Table 1 gives calculated values of density, mean nearest-neighbour distance and band gap for 7 crystals of space group Imm2. The calculations used r2SCAN and were run in the unnamed plane-wave code. The mean atomic mass is not a calculated result. It follows directly from the chemical formula.

| crystal | mean atomic mass (u) | density (g/cm³) | mean nearest-neighbour distance (Å) | band gap (eV) |
|---|---|---|---|---|
| Mg2CdHg2Te5 | 120 | 5.7 | 2.815 | 1.0 |
| MgZnHgTe3 | 112 | 5.7 | 2.737 | 1.1 |
| Ga3Bi2P | 110 | 6.6 | 2.497 | 0.0 |
| InAsTeS2 | 76 | 4.2 | 2.455 | 0.2 |
| TaNbN2 | 75 | 11.6 | 2.217 | 0.0 |
| Cu2SnO3 | 49 | 6.3 | 1.973 | 0.0 |
| YSc2Ga2N5 | 39 | 5.7 | 2.177 | 1.3 |

- Mg2CdHg2Te5 shows the largest mean nearest-neighbour distance in the table, with 2.815 Å. Cu2SnO3 lies at the other end, with 1.973 Å.
- The data show a tendency for the mean nearest-neighbour distance and the mean atomic mass to move together. A crystal with a larger mean nearest-neighbour distance mostly has a higher mean atomic mass.
- YSc2Ga2N5 runs against this tendency when compared with Cu2SnO3. Its mean nearest-neighbour distance is larger, with 2.177 Å as opposed to 1.973 Å. Its mean atomic mass, however, is lower, with 39 u as opposed to 49 u.